The table covers 12 crystals of space group P4/mmm. Its columns give the volume per atom, density and Fermi velocity. Every value comes from a calculation with revTPSS in VASP.

```
crystal  volume per atom (Å³)  density (g/cm³)  mean Fermi velocity (×10⁵ m/s)
TaNbN2                 10.801             11.6                           8.532
AlGaNi2                11.719              7.6                           6.985
NbVC2                  10.143              6.9                           5.181
Al2RhIr                13.270             10.9                           4.494
AlCu2Rh                12.393              8.6                           6.487
AlGaCo2                11.307              7.9                           2.403
PdPt                   14.753             17.0                           3.343
ZrNbN2                 11.342              7.8                           8.369
TaRu                   15.555             15.1                           4.957
ZrAl                   18.933              5.2                           4.913
NbRuN2                 10.439              8.8                           4.382
TiRh                   14.504              8.6                           3.652
```

The density is highest for PdPt and lowest for ZrAl. The values are 17.0 g/cm³ and 5.2 g/cm³. No clear trend links the Fermi velocity to the density in these crystals. With 7.9 g/cm³ and 7.8 g/cm³, the density of AlGaCo2 and ZrNbN2 is nearly the same. The Fermi velocity of AlGaCo2 is 2.403 ×10⁵ m/s, that of ZrNbN2 is 8.369 ×10⁵ m/s.